This memo reports elastic constant C44, density and Poisson's ratio for 12 crystals that contain cobalt. All values come from PBEsol calculations in CP2K.

```
crystal                C44 (GPa)  density (g/cm³)  Poisson's ratio
VCoSn (half-Heusler)          38            7.853           0.3470
TiCo2Ir (P4/mmm)             194           12.263           0.2754
TiCoSi (half-Heusler)         45            5.324           0.3628
CoS (rock salt)               24            6.176           0.3757
KCoO2 (R-3m)                  70            4.931           0.2549
AlCo (CsCl type)             153            6.356           0.2440
TaCoSi (half-Heusler)        124           10.262           0.2648
TaCoSn (half-Heusler)         74           11.406           0.2830
LiCo2Sn (Heusler)             89            7.798           0.2951
Co2P (antifluorite)          100            7.441           0.2913
FeCo (CsCl type)             151            8.619           0.2931
TaCo2Ir (P4/mmm)             212           16.138           0.2644
```

The elastic constant C44 and the Poisson's ratio mostly move in opposite directions across the table. One exception is FeCo compared with KCoO2. Its elastic constant C44 is higher (151 GPa against 70 GPa), while its Poisson's ratio is higher (0.2931 against 0.2549). TaCo2Ir tops the table in elastic constant C44 with 212 GPa. CoS sits at the bottom with 24 GPa.